# Table of iodine-doped crystals with distance to the site's neighbours, substitution energy and change in volume per atom

This table covers 9 iodine-doped crystals. It shows the distance to the site's neighbours, substitution energy and change in volume per atom of each. The values were computed with PBE, using Quantum ESPRESSO 7.5.

| crystal | crystal structure | defect | mean distance to neighbours (Å) | substitution energy (eV) | change in volume (%) |
|---|---|---|---|---|---|
| Mg2TeSe | P-4m2 | I-doped, cell of 32 atoms | 2.996 | 1.15 | 0.966 |
| CdHgS2 | R3m | I-doped, cell of 28 atoms | 3.063 | 0.26 | 3.942 |
| BaCd2TeC | P3m1 | I-doped, cell of 30 atoms | 3.467 | 0.32 | 1.891 |
| PdSe2 | Pa-3 | I-doped, cell of 24 atoms | 2.838 | 0.74 | 1.702 |
| Cd4TeSe3 | P3m1 | I-doped, +2.4% biaxial strain in the (0001) plane, cell of 32 atoms | 3.101 | 0.53 | 1.812 |
| Li2Se | antifluorite | I-doped, cell of 48 atoms | 2.919 | 2.29 | 2.197 |
| RuTe2 | Pa-3 | I-doped, cell of 24 atoms | 2.789 | 0.79 | 0.203 |
| Zn4TeS3 | P-43m | I-doped, cell of 32 atoms | 2.805 | 0.92 | 1.113 |
| Co9S8 | Fm-3m | I-doped, cell of 34 atoms | 2.357 | 2.49 | 3.765 |

Of all crystals here, I-doped BaCd2TeC has the largest distance to the site's neighbours. Its value is 3.467 Å. The smallest distance to the site's neighbours is that of I-doped Co9S8, at 2.357 Å. The distance to the site's neighbours mostly falls as the substitution energy grows. A few crystals may break this pattern. An exception: I-doped Li2Se has a substitution energy of 2.29 eV, above the 0.79 eV of I-doped RuTe2. Its distance to the site's neighbours, 2.919 Å, is larger than the 2.789 Å of I-doped RuTe2. The mean distance to the site's neighbours is 3.210 Å for the 3 crystals that contain cadmium. It is 2.784 Å for the others. The defect energies use the pure elements as the source and sink of atoms. The defects are neutral.